### Formation energy and band gap for a set of crystals of space group Cm

Below are calculated formation energy and band gap for 12 crystals of space group Cm. The calculations used PBE and ran in Quantum ESPRESSO 7.5.

| crystal | formation energy (eV/atom) | band gap (eV) |
|---|---|---|
| ZrHf2SiO8 | -3.126 | 3.644 |
| La2SiGeO7 | -2.839 | 4.316 |
| Ti3GeO8 | -2.665 | 2.714 |
| Mg2ScGa3O8 | -2.329 | 2.548 |
| YSc2In3N6 | -0.735 | 1.414 |
| CdCo2O3 | -0.687 | 0.000 |
| YAl2Ga4InN8 | -0.663 | 1.636 |
| Cd4Se3S | -0.619 | 0.587 |
| Zn2Cd3Te2Se2S | -0.551 | 0.378 |
| Li4Cu3Au3Ge2 | -0.252 | 0.000 |
| Hg5Te3Se2 | -0.162 | 0.000 |
| Si4GeC3 | 0.200 | 0.000 |

5 crystals in the table contain oxygen. Their mean band gap is 2.644 eV. For the rest, it is 0.574 eV. There is a clear trend. A higher formation energy tends to come with a smaller band gap. A few crystals may break it. Zn2Cd3Te2Se2S and CdCo2O3 go against the trend. The formation energy is -0.551 eV/atom for Zn2Cd3Te2Se2S and -0.687 eV/atom for CdCo2O3. But the band gap is 0.378 eV for Zn2Cd3Te2Se2S and 0.000 eV for CdCo2O3, so it is larger for Zn2Cd3Te2Se2S.